This table gives the maximum atomic spin moments of 9 crystals that contain vanadium as calculated with HSE06 in the unnamed plane-wave code. Before these calculations, the crystal structures had been relaxed with PBE. Mean atomic masses were worked out from the formulas and do not depend on the method of calculation.

| crystal | structure | max. spin moment of an atom (μB) | mean atomic mass (u) |
|---|---|---|---|
| VP2O7 | P2_1 | 0.813 | 22.5 |
| Ti3VO8 | Cm | 0.764 | 26.9 |
| TiV3O8 | Immm | 0.838 | 27.4 |
| VO2 | I4_1/amd | 0.841 | 27.6 |
| ZrTi2VO8 | C222 | 0.794 | 30.5 |
| SrCaVO4 | I4mm | 0.814 | 34.7 |
| ZrTi3VN5 | I4mm | 1.420 | 35.6 |
| Nb2VWO8 | C2/m | 1.587 | 45.7 |
| VWS4 | Cmmm | 1.449 | 60.5 |

As a rule, where the maximum atomic spin moment is larger, the mean atomic mass is higher too. Compare TiV3O8 with ZrTi2VO8: although TiV3O8 has the larger maximum atomic spin moment, 0.838 μB as opposed to 0.794 μB, its mean atomic mass (27.4 u) is lower than that of ZrTi2VO8 (30.5 u). The comparison of VO2 with SrCaVO4 shows yet another exception of the same kind. With 0.841 μB, VO2 has the larger maximum atomic spin moment (against 0.814 μB for SrCaVO4), and still its mean atomic mass, 27.6 u, is lower than the 34.7 u obtained for SrCaVO4. No crystal here exceeds Nb2VWO8 in maximum atomic spin moment, which reaches 1.587 μB, and none falls below Ti3VO8, which comes to 0.764 μB.